For 7 crystals that contain lead the table gives Fermi velocity, density of states near the Fermi level, density and mean nearest-neighbour distance. The numbers were calculated with r2SCAN, run in VASP.

```
crystal	structure	mean Fermi velocity (×10⁵ m/s)	DOS within 0.2 eV of the Fermi level (states/eV per atom)	density (g/cm³)	mean nearest-neighbour distance (Å)
SiPb3	R3m	6.7	0.224	7.514	2.78
Na2InPb	F-43m	6.3	0.602	5.619	3.28
Au3Pb	Fm-3m	10.5	0.265	16.221	2.98
NaPb	R-3m	8.0	0.563	6.618	3.36
BaPbNCl	Pmm2	3.6	0.250	5.995	2.61
PbSb	P6/mmm	13.4	0.547	8.955	3.21
GePb3	P-4m2	7.0	0.238	7.829	2.84
```

Sort by Fermi velocity and the density mostly climbs along, though a few crystals step out of line. Compare Na2InPb and BaPbNCl. The Fermi velocity of Na2InPb is higher (6.3 ×10⁵ m/s against 3.6 ×10⁵ m/s), but its density is lower (5.619 g/cm³ against 5.995 g/cm³). Looking at density, the range runs from 5.619 g/cm³ for Na2InPb up to 16.221 g/cm³ for Au3Pb.